Numerical experiment: Fermi velocity and density of states near the Fermi level of crystals of two elements

The following table gives the Fermi velocity and density of states near the Fermi level of 13 crystals of two elements. The values are results of r2SCAN calculations carried out in GPAW 26.7.0. The crystal structures had been relaxed beforehand with PBE. The mean atomic mass is fixed by the composition and is not an outcome of the calculations.

| crystal | structure | mean atomic mass (u) | mean Fermi velocity (×10⁵ m/s) | DOS within 0.2 eV of the Fermi level (states/eV per atom) |
|---|---|---|---|---|
| FePt3 | Cu3Au type | 160 | 4.02 | 0.73 |
| MnAu2 | I4/mmm | 150 | 8.76 | 0.31 |
| TaV | Cmmm | 116 | 4.00 | 1.64 |
| Cu2Pt | Immm | 107 | 6.90 | 0.38 |
| WB | Cmcm | 97 | 6.94 | 0.38 |
| InSe | rock salt | 97 | 8.27 | 0.50 |
| ZnAg | CsCl type | 87 | 14.56 | 0.24 |
| Zr2Zn | I4/mmm | 83 | 3.39 | 0.92 |
| LiAg2 | P-3m1 | 74 | 11.53 | 0.27 |
| ZrTi | CsCl type | 70 | 3.12 | 2.13 |
| FeGe2 | P4/mmm | 67 | 3.83 | 0.44 |
| ScGe | Cmcm | 59 | 4.77 | 0.47 |
| CaGe | Cmcm | 56 | 4.41 | 0.37 |

On the whole, the Fermi velocity is lower where the density of states near the Fermi level is higher. A departure from this is found for InSe and CaGe. Although the density of states near the Fermi level of InSe is higher (0.50 states/eV per atom versus 0.37 states/eV per atom), its Fermi velocity is higher (8.27 ×10⁵ m/s versus 4.41 ×10⁵ m/s). ZrTi shows the highest density of states near the Fermi level in the table (2.13 states/eV per atom), ZnAg the lowest (0.24 states/eV per atom).